The following table covers 9 crystals of space group I4/mmm that contain silicon. The mean nearest-neighbour distance and density given there were calculated in UPET with PET-OMat-S. The column for mean atomic mass requires no calculation, since it follows from the formula.

```
crystal,mean nearest-neighbour distance (Å),density (g/cm³),mean atomic mass (u)
TaSi2,2.69,8.886,79.04
NbSi2,2.68,5.546,49.69
LaCu2Si2,2.58,6.245,64.43
VSi2,2.57,4.593,35.70
DyMn2Si2,2.49,6.996,65.71
GdFe2Si2,2.44,7.102,65.02
CaCo2Si2,2.43,4.729,42.82
ZrFe2Si2,2.38,6.232,51.82
Co2NiRuSi8,2.35,5.105,41.86
```

In the table, TaSi2 has the highest density and VSi2 the lowest density, with values of 8.886 g/cm³ and 4.593 g/cm³ respectively. The density and the mean atomic mass tend to rise together: crystals with a higher density mostly show a higher mean atomic mass. For GdFe2Si2 and DyMn2Si2 the tendency is reversed. The density is 7.102 g/cm³ for GdFe2Si2 and 6.996 g/cm³ for DyMn2Si2, while the mean atomic mass is 65.02 u and 65.71 u, so that the mean atomic mass of GdFe2Si2 is lower despite its higher density.